# Computed densities of states near the Fermi level of selected crystals that contain tantalum

The densities of states near the Fermi level in this table were calculated for 8 crystals that contain tantalum with PBE. The calculations were run in GPAW 26.7.0. All structures used here had first been relaxed with PBE+D3(BJ). The mean atomic mass is not a result of the calculations but follows directly from the formula.

```
crystal	structure	mean atomic mass (u)	DOS within 0.2 eV of the Fermi level (states/eV per atom)
ZrTaS4	P2/m	66.7	0.34
HfTaSe4	P2/m	112.6	0.35
TaMoS4	P-6m2	67.5	0.39
TaSnSe4	P2/m	102.6	0.42
TaWSe3S	P3m1	105.6	0.43
TaMoBr2N2	P-6m2	77.5	0.48
TaWSe4	Cm	113.4	0.49
TaReTeSe3	P3m1	121.9	0.81
```

Where the mean atomic mass is higher, the density of states near the Fermi level is mostly higher as well. Not every pair follows the pattern. For HfTaSe4 and TaMoBr2N2, the mean atomic masses are 112.6 u and 77.5 u, so HfTaSe4 has the higher mean atomic mass, yet the densities of states near the Fermi level are 0.35 states/eV per atom and 0.48 states/eV per atom, and the density of states near the Fermi level of HfTaSe4 is the lower one. The density of states near the Fermi level is highest for TaReTeSe3 and lowest for ZrTaS4, with values of 0.81 states/eV per atom and 0.34 states/eV per atom.